This table lists lattice parameter c and band gap for 7 crystals of space group R-3m, all calculated with revPBE+D3(BJ) in GPAW.

```json
[
  {"crystal": "Cs2ClF", "c (Å)": 23.261, "band gap (eV)": 5.229},
  {"crystal": "Cs2BrF", "c (Å)": 24.074, "band gap (eV)": 4.597},
  {"crystal": "Cs2IF", "c (Å)": 25.267, "band gap (eV)": 3.836},
  {"crystal": "KLuS2", "c (Å)": 21.781, "band gap (eV)": 2.307},
  {"crystal": "RbLuS2", "c (Å)": 22.827, "band gap (eV)": 2.302},
  {"crystal": "CsLuS2", "c (Å)": 23.967, "band gap (eV)": 2.098},
  {"crystal": "K4CdP2", "c (Å)": 26.843, "band gap (eV)": 1.090}
]
```

There's no obvious trend connecting band gap with lattice parameter c in these data. Here's a clean series where only one element changes down the group: Cs2ClF 23.261 Å, Cs2BrF 24.074 Å, Cs2IF 25.267 Å. Lattice parameter c climbs at each step.